Defect formation energy and gap between filled and empty levels were calculated for 7 point defects in crystals that contain sulfur with HSE06 in VASP and are collected below.

```json
[
  {"crystal": "Ba2ZrTe2S2", "crystal structure": "I4/mmm", "defect": "Te interstitial, cell of 36 atoms", "defect formation energy (eV)": 1.448, "gap between filled and empty levels (eV)": 0.801},
  {"crystal": "Pb7TeSeS5", "crystal structure": "R3m", "defect": "Se-on-S antisite (site 3 of 5), cell of 42 atoms", "defect formation energy (eV)": -0.108, "gap between filled and empty levels (eV)": 0.855},
  {"crystal": "ZnHgS2", "crystal structure": "R3m", "defect": "Zn-on-Hg antisite, cell of 28 atoms", "defect formation energy (eV)": -1.572, "gap between filled and empty levels (eV)": 1.581},
  {"crystal": "Zn7Te4S3", "crystal structure": "Imm2", "defect": "S vacancy (site 2 of 2), cell of 27 atoms", "defect formation energy (eV)": 3.438, "gap between filled and empty levels (eV)": 1.661},
  {"crystal": "Zn3Cd4SeS6", "crystal structure": "R3m", "defect": "Cd interstitial, cell of 43 atoms", "defect formation energy (eV)": 2.626, "gap between filled and empty levels (eV)": 1.688},
  {"crystal": "Mg3Cd3Te2S4", "crystal structure": "Pm", "defect": "Cd-on-Mg antisite (site 1 of 3), cell of 48 atoms", "defect formation energy (eV)": 1.331, "gap between filled and empty levels (eV)": 1.833},
  {"crystal": "Cd2SeS", "crystal structure": "I-42d", "defect": "He interstitial, cell of 41 atoms", "defect formation energy (eV)": 0.510, "gap between filled and empty levels (eV)": 1.887}
]
```

The He interstitial in Cd2SeS has the largest gap between filled and empty levels in the table, 1.887 eV. The Te interstitial in Ba2ZrTe2S2 has the smallest, 0.801 eV. The table gives no clear link between gap between filled and empty levels and defect formation energy. The 3 crystals that contain cadmium average 1.803 eV in gap between filled and empty levels. The others average 1.224 eV.

Defect energies: neutral defects, atoms exchanged with the pure elements.